Below are 15 crystals of space group Pm. For each, the table gives volume per atom, minimum optical phonon frequency and Young's modulus as calculated with PET-MAD-S 1.6 in UPET.

| crystal | volume per atom (Å³) | min. optical phonon at Γ (cm⁻¹) | Young's modulus (GPa) |
|---|---|---|---|
| ZrTi3Si4 | 15.58 | 157 | 226.53 |
| WMoSi3Ge | 13.73 | 133 | 389.78 |
| Zr2Nb2Si3Ge | 16.65 | 126 | 225.60 |
| Si7SnC8 | 11.04 | 125 | 379.55 |
| Ti2IrMoSi4 | 14.27 | 111 | 170.44 |
| Ti3NbSi2Ge2 | 15.72 | 104 | 180.75 |
| Si2Ge3SnN8 | 12.27 | 89 | 209.34 |
| Zr4GeAs7 | 19.26 | 84 | 157.09 |
| ZrHfAs2P2 | 17.85 | 83 | 179.70 |
| NaZrAl4 | 19.08 | 70 | 63.32 |
| Lu4AlGaIn4N10 | 12.02 | 60 | 246.81 |
| Zn3CdSeS3 | 21.73 | 50 | 69.83 |
| InB3Sb4 | 21.63 | 44 | 112.92 |
| In8Sb3As5 | 30.77 | 35 | 58.11 |
| Pt3IrSi4 | 14.87 | 35 | 204.32 |

Young's modulus and volume per atom tend to move in opposite directions. Where the Young's modulus is higher, the volume per atom is mostly smaller. Zr2Nb2Si3Ge goes against this: its Young's modulus is higher than that of Ti2IrMoSi4 (225.60 GPa against 170.44 GPa), yet its volume per atom is larger (16.65 Å³ against 14.27 Å³).

ZrTi3Si4 against Si2Ge3SnN8 is likewise an exception. Young's modulus: 226.53 GPa for ZrTi3Si4, 209.34 GPa for Si2Ge3SnN8. Volume per atom: 15.58 Å³ for ZrTi3Si4, 12.27 Å³ for Si2Ge3SnN8. So ZrTi3Si4 has the higher Young's modulus but the larger volume per atom. For Young's modulus, the top value is 389.78 GPa, for WMoSi3Ge. The bottom value is 58.11 GPa, for In8Sb3As5. Split the table by whether the crystals contain silicon. The 8 that do have a mean Young's modulus of 248.29 GPa. The others average 126.83 GPa.